**Tin-doped crystals that contain nitrogen: calculated change in volume per atom, distance to the site's neighbours and maximum gap near the Fermi level**

The change in volume per atom, distance to the site's neighbours and maximum gap near the Fermi level reported here for 15 tin-doped crystals that contain nitrogen are calculated values. I obtained them with PBEsol, as implemented in the unnamed code, and list them in the table.

| crystal | crystal structure | defect | change in volume (%) | mean distance to neighbours (Å) | max. gap near the Fermi level (eV) |
|---|---|---|---|---|---|
| GaInN2 | P-4m2 | Sn-doped, −0.5% biaxial strain in the (001) plane, cell of 32 atoms | 0.337 | 2.0848 | 0.21 |
| Y3InN4 | I4/mmm | Sn-doped, cell of 32 atoms | 0.362 | 2.3967 | 0.34 |
| Y2ScGaN4 | R3m | Sn-doped, cell of 32 atoms | 1.113 | 2.2461 | 0.43 |
| Sc5GaN6 | C2/m | Sn-doped, cell of 24 atoms | 0.389 | 2.2196 | 0.64 |
| YSc4InN6 | Cm | Sn-doped, cell of 24 atoms | 0.593 | 2.2648 | 0.83 |
| InBiC3N6 | R3c | Sn-doped, cell of 44 atoms | -2.061 | 2.3214 | 1.32 |
| ZnGeN2 | Pna2_1 | Sn-doped, cell of 32 atoms | 2.195 | 2.0391 | 1.53 |
| CuPN2 | I-42d | Sn-doped, cell of 40 atoms | 3.634 | 2.0090 | 1.57 |
| Hf2CN4 | P-3m1 | Sn-doped, cell of 28 atoms | 0.800 | 2.0915 | 1.61 |
| Sc2GaInN4 | R-3m | Sn-doped, cell of 32 atoms | 1.620 | 2.2102 | 1.75 |
| ScAl2InN4 | I-4 | Sn-doped, cell of 32 atoms | 1.184 | 2.1337 | 2.05 |
| AlAsN2O | Cc | Sn-doped, cell of 30 atoms | 3.239 | 2.1170 | 2.10 |
| MgGeN2 | Pna2_1 | Sn-doped, cell of 32 atoms | 2.152 | 2.0436 | 2.44 |
| Si3N4 | P31c | Sn-doped, cell of 28 atoms | 4.197 | 1.9807 | 3.70 |
| Li2PNO2 | Cmc2_1 | Sn-doped, cell of 36 atoms | 5.608 | 1.9734 | 4.22 |

On the whole, the change in volume per atom rises with the maximum gap near the Fermi level: where the maximum gap near the Fermi level is larger, the change in volume per atom is mostly larger too. This does not hold for Sn-doped InBiC3N6 and Sn-doped Y2ScGaN4. Although Sn-doped InBiC3N6 has the larger maximum gap near the Fermi level (1.32 eV against 0.43 eV), its change in volume per atom (-2.061 %) is smaller than that of Sn-doped Y2ScGaN4 (1.113 %). Splitting the table, the 6 crystals that contain indium average 0.339 % in change in volume per atom, while the others average 2.592 %. Of the crystals in the table, Sn-doped Li2PNO2 has the largest change in volume per atom, 5.608 %, and Sn-doped InBiC3N6 has the smallest, -2.061 %.